# Worked example: minimum direct gaps for crystals of space group P6_3/mmc

The minimum direct gaps of 7 crystals of space group P6_3/mmc are given below. These values come from calculations with rSCAN in GPAW 26.7.0. Before these calculations, all structures had been relaxed with r2SCAN. One column is not a calculated result. The mean atomic mass follows from the formula of each crystal.

| crystal | mean atomic mass (u) | minimum direct gap (eV) |
|---|---|---|
| Cs3AuTe | 145 | 2.3 |
| Cs3AuSe | 135 | 2.1 |
| GaAuO2 | 75 | 2.1 |
| Cs3AuS | 126 | 2.1 |
| ScTlS2 | 78 | 1.9 |
| KZnP | 45 | 1.3 |
| Ge | 73 | 0.3 |

The minimum direct gap and the mean atomic mass go roughly hand in hand here. A larger minimum direct gap generally comes with a higher mean atomic mass. GaAuO2 and ScTlS2 run against this tendency. Although GaAuO2 has the larger minimum direct gap (2.1 eV, compared with 1.9 eV for ScTlS2), its mean atomic mass of 75 u is lower than the 78 u of ScTlS2.